# Table: minimum optical phonon frequency, static permittivity and maximum zone-centre phonon frequency without LO shift of crystals that contain silicon

Using VASP 6.6.1 at the PBEsol level, we calculated the minimum optical phonon frequency, static permittivity and maximum zone-centre phonon frequency without LO shift of 10 crystals that contain silicon. The values are listed below.

\begin{tabular}{lrrrr}
\hline
crystal & structure & min. optical phonon at Γ (cm⁻¹) & static relative permittivity & max. phonon at Γ, no LO shift (cm⁻¹) \\
\hline
Si3N4 & I-43d & 273.10 & 9.5 & 921 \\
Si2SnC3 & P6\_3mc & 71.61 & 11.6 & 909 \\
SiGeO4 & Cmmm & 181.53 & 12.2 & 872 \\
MgSiO3 & R-3c & 76.28 & 20.2 & 1043 \\
HfSi5N8 & I-4 & 48.62 & 14.3 & 957 \\
K2SiO3 & Cmc2\_1 & 72.57 & 6.0 & 985 \\
HfSi3C4 & Amm2 & 130.66 & 14.1 & 843 \\
Si5PbN8 & F-43m & 176.36 & 14.7 & 1009 \\
ZnSiO3 & R32 & 87.16 & 17.3 & 795 \\
MgSiN2 & Pna2\_1 & 212.61 & 8.7 & 947 \\
\hline
\end{tabular}

The highest static permittivity here is that of MgSiO3, 20.2, and the lowest is found for K2SiO3, 6.0. No clear trend links the minimum optical phonon frequency to the static permittivity in these results.